This table gives calculated values of the maximum gap near the Fermi level and maximum atomic spin moment for 7 point defects in crystals that contain germanium, obtained with DD-r2SCANH in the unnamed code. The crystal structures were relaxed beforehand with r2SCAN.

```
crystal   crystal structure                      defect  max. gap near the Fermi level (eV)  max. spin moment of an atom (μB)
GeO2                 P3_121  Zn-doped, cell of 27 atoms                                2.90                              0.76
GeS2                   Fdd2  Bi-doped, cell of 36 atoms                                1.82                              0.26
CaTiGeO5               C2/c  Ta-doped, cell of 32 atoms                                3.76                              0.61
Ge2N2O               Cmc2_1  In-doped, cell of 40 atoms                                2.99                              0.66
CdGeP2                I-42d                    6.25% Si                                0.81                              0.26
MgGeP2                I-42d  Sn-doped, cell of 32 atoms                                1.09                              0.24
GeSe2                 I-42d  Bi-doped, cell of 48 atoms                                1.16                              0.15
```

In most of the table, where the maximum atomic spin moment is larger, the maximum gap near the Fermi level is larger as well. Zn-doped GeO2 and Ta-doped CaTiGeO5 run against this tendency. Although the maximum atomic spin moment of Zn-doped GeO2 is larger, 0.76 μB as against 0.61 μB, its maximum gap near the Fermi level (2.90 eV) is smaller than that of Ta-doped CaTiGeO5 (3.76 eV).